**Results for crystals that contain boron: band gaps**

The table lists the band gaps of 10 crystals that contain boron, calculated with G0W0@LDA in ABINIT 10.8.3. Structural relaxation had been done earlier with PBE, and those structures were used as input. The column for mean atomic mass was derived from the chemical formula, not calculated.

| crystal | structure | band gap (eV) | mean atomic mass (u) |
|---|---|---|---|
| BPO4 | I-4 | 10.3 | 17.63 |
| BAs | wurtzite | 1.8 | 42.87 |
| BP | wurtzite | 1.9 | 20.89 |
| BN | wurtzite | 7.0 | 12.41 |
| AlB2SbP2 | P3m1 | 1.1 | 38.72 |
| BP | zinc blende | 2.1 | 20.89 |
| ScBN2 | P3m1 | 3.0 | 20.95 |
| BN | zinc blende | 6.3 | 12.41 |
| AlBN2 | P3m1 | 5.7 | 16.45 |
| InBN2 | P3m1 | 1.6 | 38.41 |

Mean atomic mass and band gap tended to move in opposite directions: where the mean atomic mass was higher, the band gap was mostly smaller. BPO4 and BN (zinc blende) did not follow this tendency. BPO4 had the higher mean atomic mass of the two (17.63 u against 12.41 u), but its band gap of 10.3 eV was larger than the 6.3 eV of BN (zinc blende). The calculated band gap was largest for BPO4 (10.3 eV) and smallest for AlB2SbP2 (1.1 eV). For BN (wurtzite) 7.0 eV, BP (wurtzite) 1.9 eV, BAs 1.8 eV, in which one element moved down its group, the band gap went down at every step.